Longitudinal speed of sound and mean nearest-neighbour distance across a set of crystals that contain zinc

Listed below are longitudinal speed of sound and mean nearest-neighbour distance of 13 crystals that contain zinc. Every value was calculated with PET-MAD-S 1.6 using UPET.

<table>
<tr><th>crystal</th><th>structure</th><th>longitudinal speed of sound (km/s)</th><th>mean nearest-neighbour distance (Å)</th></tr>
<tr><td>ZnAg3</td><td>Imm2</td><td>3.6</td><td>2.79</td></tr>
<tr><td>Zn2Sn</td><td>antifluorite</td><td>3.3</td><td>2.75</td></tr>
<tr><td>Zn2HgTe2Se</td><td>P3m1</td><td>3.4</td><td>2.62</td></tr>
<tr><td>ZnCd2HgSe4</td><td>Cm</td><td>3.4</td><td>2.56</td></tr>
<tr><td>LuZnAgP2</td><td>P3m1</td><td>4.0</td><td>2.55</td></tr>
<tr><td>ZnCd4SeS4</td><td>Cm</td><td>4.2</td><td>2.47</td></tr>
<tr><td>ZnSiSbAs</td><td>I2_12_12_1</td><td>4.7</td><td>2.47</td></tr>
<tr><td>ZnHg2TeS2</td><td>Imm2</td><td>3.3</td><td>2.47</td></tr>
<tr><td>Zn5Se4S</td><td>I-4m2</td><td>4.5</td><td>2.42</td></tr>
<tr><td>Zn2AlAgSe3S</td><td>Cm</td><td>4.3</td><td>2.37</td></tr>
<tr><td>Zn6Be4Te6SeS3</td><td>Pm</td><td>4.4</td><td>2.36</td></tr>
<tr><td>Zn4HgS5</td><td>R3m</td><td>4.6</td><td>2.35</td></tr>
<tr><td>Cs2MgZnF6</td><td>Fm-3m</td><td>4.8</td><td>2.27</td></tr>
</table>

On the whole, the crystals with a larger mean nearest-neighbour distance are those with a lower longitudinal speed of sound, with some exceptions. ZnAg3 runs against this: its mean nearest-neighbour distance is larger than that of ZnHg2TeS2 (2.79 Å against 2.47 Å), yet its longitudinal speed of sound, 3.6 km/s, is higher than the 3.3 km/s of ZnHg2TeS2. Taking the 4 crystals that contain mercury as one group, their mean longitudinal speed of sound is 3.7 km/s, against 4.2 km/s for the rest.